## Calculated maximum zone-centre phonon frequency without LO shift, lattice parameter a, minimum optical phonon frequency and density for crystals with the Heusler structure

All values in the table come from LDA calculations in VASP, and they cover the maximum zone-centre phonon frequency without LO shift, lattice parameter a, minimum optical phonon frequency and density of 6 crystals with the Heusler structure.

| crystal | max. phonon at Γ, no LO shift (cm⁻¹) | a (Å) | min. optical phonon at Γ (cm⁻¹) | density (g/cm³) |
|---|---|---|---|---|
| TaAlOs2 | 308.42 | 6.15 | 164 | 16.8 |
| VAlOs2 | 357.43 | 5.96 | 198 | 14.4 |
| NbAlOs2 | 308.62 | 6.16 | 191 | 14.2 |
| Ni2CuSn | 233.18 | 5.84 | 165 | 10.0 |
| NaLi2Sb | 310.96 | 6.66 | 146 | 3.6 |
| NaLi2As | 341.19 | 6.27 | 163 | 3.0 |

Crystals with a larger lattice parameter a mostly have a lower minimum optical phonon frequency, though not in every case. Compare VAlOs2 with Ni2CuSn. The lattice parameter a of VAlOs2 is larger (5.96 Å against 5.84 Å), and still its minimum optical phonon frequency of 198 cm⁻¹ is higher than that of Ni2CuSn, which is 165 cm⁻¹. Looking at lattice parameter a, NaLi2Sb comes out highest at 6.66 Å and Ni2CuSn lowest at 5.84 Å. There is no steady trend in the lattice parameter a down the group in VAlOs2 5.96 Å, NbAlOs2 6.16 Å, TaAlOs2 6.15 Å.